Table of films that contain cobalt with their surface energy and mean nearest-neighbour distance

This covers 11 films that contain cobalt. The surface energy and mean nearest-neighbour distance in the table were all obtained from PET-OMat-S calculations in UPET.

```
crystal          crystal structure    film  surface energy (J/m²)  mean nearest-neighbour distance (Å)
BaCoNiAs2(100)               I-4m2   8.1 Å                   0.59                               2.5115
SrCo2As2(101)               I4/mmm  11.1 Å                   0.83                               2.4592
FeCo(010)                     Cmmm  10.1 Å                   2.30                               2.4251
CoNiCu(010)                   Imm2   5.3 Å                   2.19                               2.4695
Co2C(100)                     Pnnm   6.5 Å                   2.25                               1.8777
Co4Rh(110)                    I4/m   7.9 Å                   2.54                               2.4237
AlCo(11-20)                   R-3m   9.4 Å                   1.86                               2.4476
CoPd(100)                     Pmmn   9.2 Å                   1.76                               2.4577
CoRu3Mo3(11-20)                R3m   4.0 Å                   2.39                               2.4499
CoAg(110)                   P4/nmm   3.9 Å                   1.35                               2.5096
Co2Ni3(001)                   Immm   6.1 Å                   2.63                               2.3870
```

BaCoNiAs2(100) has the largest mean nearest-neighbour distance in the table (2.5115 Å), and Co2C(100) has the smallest mean nearest-neighbour distance (1.8777 Å). Crystals with a larger mean nearest-neighbour distance mostly have a lower surface energy, though not in every case. One exception is CoNiCu(010) compared with CoPd(100): the mean nearest-neighbour distance of CoNiCu(010) is larger (2.4695 Å against 2.4577 Å), but its surface energy is higher, at 2.19 J/m² against 1.76 J/m². With 2.4592 Å and 2.4695 Å, SrCo2As2(101) and CoNiCu(010) are almost level in mean nearest-neighbour distance. Their surface energy is another matter: 0.83 J/m² against 2.19 J/m².